For 21 crystals that contain tin, the density and volume per atom were computed with PBE using GPAW, and the results are collected in the following table. Unlike the other columns, the mean atomic mass is obtained directly from the composition.

```json
[
  {"crystal": "Zr3Sn3N8", "structure": "R-3m", "density (g/cm³)": 6.448, "volume per atom (Å³)": 13.65, "mean atomic mass (u)": 53},
  {"crystal": "Ti4AlW2Sn", "structure": "R-3m", "density (g/cm³)": 8.796, "volume per atom (Å³)": 16.63, "mean atomic mass (u)": 88},
  {"crystal": "CoSn", "structure": "P6/mmm", "density (g/cm³)": 8.631, "volume per atom (Å³)": 17.09, "mean atomic mass (u)": 89},
  {"crystal": "Cu3Au3Sn2", "structure": "Pm", "density (g/cm³)": 12.068, "volume per atom (Å³)": 17.53, "mean atomic mass (u)": 127},
  {"crystal": "Si8GeSnC2", "structure": "Cm", "density (g/cm³)": 3.408, "volume per atom (Å³)": 17.87, "mean atomic mass (u)": 37},
  {"crystal": "BaSnSO2", "structure": "P4/mmm", "density (g/cm³)": 5.750, "volume per atom (Å³)": 18.49, "mean atomic mass (u)": 64},
  {"crystal": "ZnSnS2", "structure": "P4/mmm", "density (g/cm³)": 5.420, "volume per atom (Å³)": 19.01, "mean atomic mass (u)": 62},
  {"crystal": "CuAu2Pd3Sn6", "structure": "P-3m1", "density (g/cm³)": 9.661, "volume per atom (Å³)": 21.33, "mean atomic mass (u)": 124},
  {"crystal": "PtSnSe", "structure": "P2_13", "density (g/cm³)": 10.133, "volume per atom (Å³)": 21.46, "mean atomic mass (u)": 131},
  {"crystal": "InAgAu2Sn", "structure": "P3m1", "density (g/cm³)": 10.809, "volume per atom (Å³)": 22.59, "mean atomic mass (u)": 147},
  {"crystal": "MgSnSeS", "structure": "Pmm2", "density (g/cm³)": 4.329, "volume per atom (Å³)": 24.36, "mean atomic mass (u)": 64},
  {"crystal": "In3Au7Sn2Bi3", "structure": "P3m1", "density (g/cm³)": 11.335, "volume per atom (Å³)": 25.27, "mean atomic mass (u)": 173},
  {"crystal": "Ge7Sn", "structure": "P-43m", "density (g/cm³)": 5.119, "volume per atom (Å³)": 25.43, "mean atomic mass (u)": 78},
  {"crystal": "Ge5Sn", "structure": "C2/m", "density (g/cm³)": 5.155, "volume per atom (Å³)": 25.87, "mean atomic mass (u)": 80},
  {"crystal": "SiGe4Sn3", "structure": "P-43m", "density (g/cm³)": 5.055, "volume per atom (Å³)": 27.71, "mean atomic mass (u)": 84},
  {"crystal": "Ge2Sn", "structure": "Imm2", "density (g/cm³)": 5.253, "volume per atom (Å³)": 27.81, "mean atomic mass (u)": 88},
  {"crystal": "Ge3Sn2", "structure": "C2/m", "density (g/cm³)": 5.277, "volume per atom (Å³)": 28.65, "mean atomic mass (u)": 91},
  {"crystal": "SiGeSn2", "structure": "Cm", "density (g/cm³)": 4.888, "volume per atom (Å³)": 28.72, "mean atomic mass (u)": 85},
  {"crystal": "SnPbAsP", "structure": "R3m", "density (g/cm³)": 5.951, "volume per atom (Å³)": 30.12, "mean atomic mass (u)": 108},
  {"crystal": "KInSn", "structure": "half-Heusler", "density (g/cm³)": 4.374, "volume per atom (Å³)": 34.50, "mean atomic mass (u)": 91},
  {"crystal": "Sn3Bi2", "structure": "Pn-3m", "density (g/cm³)": 6.579, "volume per atom (Å³)": 39.08, "mean atomic mass (u)": 155}
]
```

The lowest density was calculated for Si8GeSnC2, 3.408 g/cm³, whereas Cu3Au3Sn2 reaches the highest density in the set, 12.068 g/cm³. In general, the mean atomic mass is higher where the density is higher. A counterexample is Zr3Sn3N8, whose density (6.448 g/cm³) is higher than that of KInSn (4.374 g/cm³) but whose mean atomic mass (53 u) is lower than the value for KInSn (91 u). Heavier atoms are found in KInSn than in Zr3Sn3N8, yet KInSn has the lower density. The cause is the volume per atom, which is 34.50 Å³ for KInSn and 13.65 Å³ for Zr3Sn3N8. ZnSnS2 and SiGeSn2 likewise depart from the tendency. The density of ZnSnS2 is higher (5.420 g/cm³ versus 4.888 g/cm³), but its mean atomic mass of 62 u is lower than the 85 u obtained for SiGeSn2. SiGeSn2 is less dense than ZnSnS2 despite its heavier atoms. This follows from the larger volume per atom of SiGeSn2, 28.72 Å³ against 19.01 Å³. Averaged over the 4 crystals that contain gold, the density is 10.968 g/cm³. For the remaining crystals the mean is 5.916 g/cm³.